## Crystals that contain fluorine: elastic constant C11, band gap, mean nearest-neighbour distance and density

The following table gives the calculated elastic constant C11, band gap, mean nearest-neighbour distance and density for each of 9 crystals that contain fluorine. All values were obtained with PBE+D3 in SIESTA 5.4.2.

```
crystal	C11 (GPa)	band gap (eV)	mean nearest-neighbour distance (Å)	density (g/cm³)
CsAgF2 (P4/mmm)	49.43	1.619	2.7859	5.29
BaCaCl2F2 (R3m)	63.48	5.965	2.5842	3.37
CsKF2 (P4/mmm)	44.83	5.054	2.8812	3.61
CsRbF2 (P4/mmm)	36.99	5.178	2.9377	4.18
MgZnPF (P-6m2)	130.65	0.324	2.2960	3.30
CsNaF2 (P4/mmm)	51.10	3.988	2.8003	3.60
RbCaF3 (cubic perovskite)	112.90	6.434	2.4383	3.32
RbMgF3 (cubic perovskite)	114.35	6.855	2.2364	3.93
Cs2GeF6 (Fm-3m)	23.30	5.911	2.1604	4.08
```

In most cases, the crystals whose density is higher are those whose elastic constant C11 is lower. One exception is CsAgF2. Its density of 5.29 g/cm³ exceeds the 4.08 g/cm³ of Cs2GeF6, while its elastic constant C11, at 49.43 GPa, is higher than that of Cs2GeF6, at 23.30 GPa. The elastic constant C11 decreases steadily along CsNaF2 51.10 GPa, CsKF2 44.83 GPa, CsRbF2 36.99 GPa, where one element is replaced by the next one down its group. The highest elastic constant C11 in the table belongs to MgZnPF (130.65 GPa), the lowest to Cs2GeF6 (23.30 GPa).